# Density of states near the Fermi level, net spin moment per atom and work function across films with (001) faces that contain iron

Here are 8 films with (001) faces that contain iron, each with its density of states near the Fermi level, net spin moment per atom and work function. The numbers come from calculations with r2SCAN, run in the unnamed code. The atomic positions and cells come from an earlier relaxation with PBE.

```
crystal,crystal structure,film,DOS within 0.2 eV of the Fermi level (states/eV per atom),net moment per atom (μB),work function (eV)
Mn2Fe5Ni7(001),–,"9 Å, Mn at the surface",0.82,2.0,3.91
Fe2Ni(001),I4/mmm,11.1 Å,0.76,2.1,4.69
Fe5Ni7Ru2(001),–,"9 Å, Ru at the surface",0.90,1.7,4.33
FeNi(001),–,"9 Å, Fe at the surface",0.80,1.9,4.12
Fe5Ni7Cu2(001),–,"9 Å, Cu at the surface",0.79,1.4,4.45
Fe(001),bcc,4.3 Å,0.97,3.0,3.71
FeSb2(001),–,"8 Å, Fe at the surface",0.46,0.7,4.39
Fe2TeO6(001),P4_2/mnm,17.9 Å,0.31,1.0,5.47
```

The net spin moment per atom is largest for Fe(001) (3.0 μB) and smallest for FeSb2(001) (0.7 μB). Look down the table, and a pattern appears. A larger net spin moment per atom generally goes with a higher density of states near the Fermi level. The tendency does not hold for Fe2Ni(001) and Fe5Ni7Ru2(001). Of the two, Fe2Ni(001) has the larger net spin moment per atom, at 2.1 μB compared with 1.7 μB. But its density of states near the Fermi level of 0.76 states/eV per atom is lower than the 0.90 states/eV per atom of Fe5Ni7Ru2(001).